Here are the bulk modulus and density for 13 crystals of three elements. All values were calculated with PBEsol, using GPAW 26.7.0.

| crystal | bulk modulus (GPa) | density (g/cm³) |
|---|---|---|
| Ca4Se3S (Pm-3m) | 54.4 | 3.6 |
| CsYSe2 (R-3m) | 38.9 | 5.1 |
| HfNi2Sn (Heusler) | 173.1 | 11.6 |
| TiPdSi (half-Heusler) | 161.2 | 6.2 |
| ZnCo3C (Pm-3m) | 249.2 | 8.4 |
| ZrGeO4 (Cmmm) | 222.9 | 5.7 |
| TiAl2Cu (P4/mmm) | 126.9 | 4.8 |
| Rb4PCl (Pmn2_1) | 9.0 | 2.9 |
| CsNaH2 (R-3m) | 14.7 | 3.1 |
| KMnF3 (cubic perovskite) | 70.8 | 3.4 |
| TiAl5Cu (P4/mmm) | 107.0 | 3.7 |
| HfGeO4 (P4/nbm) | 246.8 | 8.6 |
| LiGaAg2 (Heusler) | 84.9 | 7.9 |

There is a general tendency for the density and the bulk modulus to rise together, though not in every case. Compare CsYSe2 and KMnF3: the density is higher for CsYSe2 (5.1 g/cm³, against 3.4 g/cm³), but the bulk modulus is lower (38.9 GPa, against 70.8 GPa). The same happens with HfNi2Sn and ZnCo3C. Although HfNi2Sn has a higher density than ZnCo3C (11.6 g/cm³ versus 8.4 g/cm³), it has a bulk modulus of 173.1 GPa, which is lower than the 249.2 GPa found for ZnCo3C. Of all the crystals here, ZnCo3C has the highest bulk modulus (249.2 GPa), while Rb4PCl has the lowest (9.0 GPa).